# Tin vacancies compared by maximum shift of a host atom and outward shift of the neighbours

Listed here are 15 tin vacancies with their maximum shift of a host atom and outward shift of the neighbours, all calculated at the LDA level using the unnamed plane-wave code.

\begin{tabular}{lrrrr}
\hline
crystal & crystal structure & defect & max. shift of a host atom (Å) & mean outward shift of neighbours (Å) \\
\hline
TiSnS4 & I-4 & Sn vacancy, cell of 29 atoms & 1.2 & -0.9 \\
SiSn & Cm & Sn vacancy (site 4 of 4), cell of 31 atoms & 2.2 & -0.6 \\
Si4GeSn3 & P-43m & Sn vacancy, cell of 31 atoms & 0.6 & -0.6 \\
Ge3Sn & P3m1 & Sn vacancy (site 2 of 2), cell of 31 atoms & 0.6 & -0.5 \\
SiSn2C & R3m & Sn vacancy (4-fold site), cell of 27 atoms & 0.7 & -0.5 \\
CdSnAs2 & P-4m2 & Sn vacancy, cell of 31 atoms & 0.5 & -0.5 \\
GeSn3C2 & I-4m2 & Sn vacancy (2-fold site), cell of 29 atoms & 1.0 & -0.5 \\
Si11Sn & R3 & Sn vacancy, cell of 47 atoms & 0.5 & -0.5 \\
Cu3Au3Sn2 & Amm2 & Sn vacancy (site 2 of 2), cell of 31 atoms & 1.1 & -0.2 \\
MoSn2 & P6\_222 & Sn vacancy, cell of 26 atoms & 0.4 & -0.1 \\
Cu3Ag3Sn2 & Pmm2 & Sn vacancy (site 2 of 2), −0.75\% biaxial strain in the (100) plane, cell of 31 atoms & 0.1 & -0.1 \\
Si3SnC4 & P-43m & Sn vacancy, cell of 63 atoms & 0.1 & 0.0 \\
Ba2TiSnO6 & Fm-3m & Sn vacancy, cell of 39 atoms & 0.1 & 0.1 \\
Si3Ge3Sn2C2 & R3m & Sn vacancy (4-fold site), cell of 29 atoms & 0.6 & 0.1 \\
MgSnN2 & R3m & Sn vacancy, cell of 63 atoms & 0.4 & 0.3 \\
\hline
\end{tabular}

On the whole, the outward shift of the neighbours is smaller where the maximum shift of a host atom is larger. The tendency does not hold for the Sn vacancy in Cu3Au3Sn2 against the Sn vacancy in Si4GeSn3: the maximum shift of a host atom is larger for the Sn vacancy in Cu3Au3Sn2 (1.1 Å against 0.6 Å), whereas its outward shift of the neighbours is larger (-0.2 Å against -0.6 Å).